### Volume per atom and formation energy of crystals that contain zinc

Listed here are 18 crystals that contain zinc together with their volume per atom and formation energy, each obtained from a SevenNet-0 calculation in SevenNet.

```
crystal       structure  volume per atom (Å³)  formation energy (eV/atom)
CaZn2Sb2          P-3m1                 26.33                      -0.459
Zn2GeO4            Cmmm                 10.92                      -1.482
MgZn5O6            P31m                 12.38                      -1.672
ZnNi3C            Pm-3m                 10.66                      -0.093
ZnAlGaO4           Imma                 10.28                      -2.227
Zn5CdSb4          P-42m                 26.85                       0.073
ZrZn2Cu3          P-3m1                 14.57                      -0.160
ZnAlPb             P4mm                 22.95                       0.152
TiZnO3              R3c                 10.65                      -2.399
Zr6ZnCu            Pm-3                 20.70                      -0.055
GdZn2       cubic Laves                 19.52                      -0.328
MgZn2CdO4          P3m1                 13.44                      -1.628
Zn3P2             Pn-3m                 18.66                      -0.049
Cu2ZnSnS4           I-4                 20.37                      -0.466
Zn2SnO3          I4/mmm                 12.69                      -1.005
RbZnCO3F          P-6m2                 13.80                      -1.692
Zn3Pt10Sn3         Amm2                 16.52                      -0.402
ScZn2Ge2         I4/mmm                 17.57                      -0.265
```

There is a broad tendency for the formation energy to follow the volume per atom, so that a larger volume per atom mostly comes with a higher formation energy. Not every pair follows it, however. For Cu2ZnSnS4 the volume per atom is 20.37 Å³ and for ZnNi3C it is 10.66 Å³, so Cu2ZnSnS4 has the larger volume per atom, but its formation energy of -0.466 eV/atom is lower than the -0.093 eV/atom found for ZnNi3C. CaZn2Sb2 and Zn3P2 likewise run against the tendency, since CaZn2Sb2 combines the larger volume per atom of the two, 26.33 Å³ versus 18.66 Å³, with a formation energy of -0.459 eV/atom that is lower than the -0.049 eV/atom found for Zn3P2. A mean volume per atom of 12.02 Å³ is found for the 7 crystals that contain oxygen, compared with 19.52 Å³ for all other entries.